For this table we took 10 crystals of two elements and ran PET-OMat-S+D3(BJ) calculations in UPET to get their volume per atom and formation energy.

| crystal | volume per atom (Å³) | formation energy (eV/atom) |
|---|---|---|
| Te7Se5 (P1) | 29.14 | 0.00 |
| SiSe2 (P6_222) | 31.50 | -0.11 |
| ZnSe (P4/nmm) | 21.36 | -0.50 |
| Mg3As2 (P-3m1) | 20.51 | -0.60 |
| SrH2 (fluorite) | 16.30 | -0.60 |
| CaH2 (Pnma) | 11.34 | -0.66 |
| MoSe2 (R3m) | 19.71 | -0.68 |
| TaP2 (C2/m) | 15.48 | -0.71 |
| SiS2 (P2_1/c) | 22.27 | -0.76 |
| NaI (rock salt) | 32.25 | -1.54 |

For volume per atom, the range ran from 11.34 Å³ for CaH2 up to 32.25 Å³ for NaI. We looked for a link between volume per atom and formation energy and, for these crystals, did not find a clear one.